Crystals of space group C2/m: density and shear modulus

The following table gathers 10 crystals of space group C2/m, together with their density and shear modulus as calculated at the MACE-MPA-0 level in MACE.

```json
[
  {"crystal": "HfTi3Se8", "density (g/cm³)": 5.8, "shear modulus (GPa)": 34},
  {"crystal": "Cr2CoAuO4", "density (g/cm³)": 7.2, "shear modulus (GPa)": 44},
  {"crystal": "Mg2SiSn2O8", "density (g/cm³)": 4.8, "shear modulus (GPa)": 45},
  {"crystal": "V2NiS4", "density (g/cm³)": 4.6, "shear modulus (GPa)": 47},
  {"crystal": "ScGaIn4N6", "density (g/cm³)": 7.4, "shear modulus (GPa)": 85},
  {"crystal": "Co4Pd", "density (g/cm³)": 9.5, "shear modulus (GPa)": 94},
  {"crystal": "Zr4Ti3N7", "density (g/cm³)": 6.4, "shear modulus (GPa)": 127},
  {"crystal": "Ta6C5", "density (g/cm³)": 14.5, "shear modulus (GPa)": 172},
  {"crystal": "Ta3Nb4C7", "density (g/cm³)": 10.4, "shear modulus (GPa)": 195},
  {"crystal": "TaNbC2", "density (g/cm³)": 10.9, "shear modulus (GPa)": 199}
]
```

The density is highest for Ta6C5, at 14.5 g/cm³, and lowest for V2NiS4, at 4.6 g/cm³. Crystals with a higher shear modulus tend to have a higher density as well. Not every pair follows the trend. Compare V2NiS4 and HfTi3Se8: the shear modulus is 47 GPa for V2NiS4 and 34 GPa for HfTi3Se8, while the density is 4.6 g/cm³ and 5.8 g/cm³, so here the density is lower for the crystal whose shear modulus is higher.